Density of states near the Fermi level, Fermi velocity and volume per atom of crystals that contain palladium

This table gathers 8 crystals that contain palladium and gives the density of states near the Fermi level, Fermi velocity and volume per atom of each, as PBEsol predicts them in VASP.

```
crystal	structure	DOS within 0.2 eV of the Fermi level (states/eV per atom)	mean Fermi velocity (×10⁵ m/s)	volume per atom (Å³)
Zn2AuPd	Heusler	0.31	11.4	14.49
Cu3Pd	Pmmm	0.31	7.8	12.22
InPd2Sb	P-6m2	0.49	7.3	19.78
AlCuPd2	Heusler	0.42	7.2	13.41
AlCuPd2	P4/mmm	0.18	7.1	13.41
InPd2Ge	C222	0.49	5.8	16.96
PdPt2	Immm	1.84	3.3	14.82
Ni2Pd	P-3m1	1.67	2.6	12.00
```

No crystal here has a Fermi velocity above that of Zn2AuPd, 11.4 ×10⁵ m/s, and none falls below that of Ni2Pd, 2.6 ×10⁵ m/s. Crystals with a higher density of states near the Fermi level mostly have a lower Fermi velocity. With a density of states near the Fermi level of 0.49 states/eV per atom, InPd2Sb outranks AlCuPd2 (P4/mmm) at 0.18 states/eV per atom. Its Fermi velocity, however, comes out higher: 7.3 ×10⁵ m/s for InPd2Sb against 7.1 ×10⁵ m/s for AlCuPd2 (P4/mmm).